Here are 12 point defects in crystals that contain selenium with their maximum gap near the Fermi level and maximum shift of a host atom. The values come from PBE+D3(BJ) calculations run in VASP.

| crystal | crystal structure | defect | max. gap near the Fermi level (eV) | max. shift of a host atom (Å) |
|---|---|---|---|---|
| GaIn5Se5S | P3m1 | Se vacancy (site 2 of 5), cell of 35 atoms | 0.8 | 0.961 |
| Sn4Se3S5 | Cm | S interstitial, cell of 25 atoms | 0.3 | 0.428 |
| SnSeS | P3m1 | Sn interstitial, cell of 37 atoms | 0.3 | 0.383 |
| SiSe2 | Ibam | Se-on-Si antisite, cell of 36 atoms | 1.3 | 0.379 |
| Al2SeS | R3m | S vacancy, cell of 27 atoms | 1.1 | 0.269 |
| In4TeSe2S | P3m1 | Se vacancy (site 2 of 2), cell of 31 atoms | 0.2 | 0.262 |
| HfSeS | P2/m | Hf interstitial, cell of 25 atoms | 0.3 | 0.111 |
| GaIn3Se3S | P3m1 | In-on-Se antisite (site 1 of 3), cell of 32 atoms | 0.3 | 0.103 |
| Sn2SeS3 | P3m1 | Se-on-S antisite (site 3 of 6), cell of 36 atoms | 0.6 | 0.041 |
| Ga3InSe2S2 | P3m1 | S-on-Se antisite (site 2 of 2), cell of 32 atoms | 0.9 | 0.036 |
| Sn4SeS7 | Pm | Se-on-S antisite (site 7 of 7), cell of 24 atoms | 0.8 | 0.030 |
| WMoSe3S | P3m1 | Se-on-S antisite, cell of 24 atoms | 0.7 | 0.028 |

At the top end for maximum gap near the Fermi level is the Se-on-Si antisite in SiSe2 with 1.3 eV. At the bottom is the Se vacancy in In4TeSe2S with 0.2 eV. As far as this table goes, the maximum gap near the Fermi level doesn't follow the maximum shift of a host atom in any consistent way. A similar maximum shift of a host atom doesn't mean a similar maximum gap near the Fermi level here. The Sn interstitial in SnSeS and the Se-on-Si antisite in SiSe2 have 0.383 Å and 0.379 Å, but 0.3 eV and 1.3 eV.